Crystals of space group P4/mmm: minimum optical phonon frequency, elastic constant C33, maximum zone-centre phonon frequency without LO shift and shear modulus

We report minimum optical phonon frequency, elastic constant C33, maximum zone-centre phonon frequency without LO shift and shear modulus of 10 crystals of space group P4/mmm, all computed with HSE06 using the unnamed code.

```
crystal    min. optical phonon at Γ (cm⁻¹)  C33 (GPa)  max. phonon at Γ, no LO shift (cm⁻¹)  shear modulus (GPa)
Y3Zn2Pd                               71.3        102                                 170.5                   36
In4CoPd                               80.8        137                                 192.4                   36
Sr6SiGeO2                             55.5        108                                 384.4                   42
In2Co                                 78.2        244                                 228.5                   50
Ca2Ti2O5                            -418.5        189                                 560.4                   71
NiPt2Sn                               85.8        306                                 199.3                   82
NbAl5Rh4                              79.2        290                                 417.3                  110
AlRu3W2                               88.2        397                                 340.0                  125
ZrHf3N4                              110.8        582                                 528.6                  162
NbMoSi4                              192.3        485                                 423.9                  176
```

Where the shear modulus is higher, the elastic constant C33 is usually higher too. Sr6SiGeO2 and In4CoPd run against this trend. The shear modulus of Sr6SiGeO2 is higher (42 GPa against 36 GPa), but its elastic constant C33 is lower (108 GPa against 137 GPa). The table reports imaginary phonon frequencies as negative values. Any such value means the structure is not stable in this form.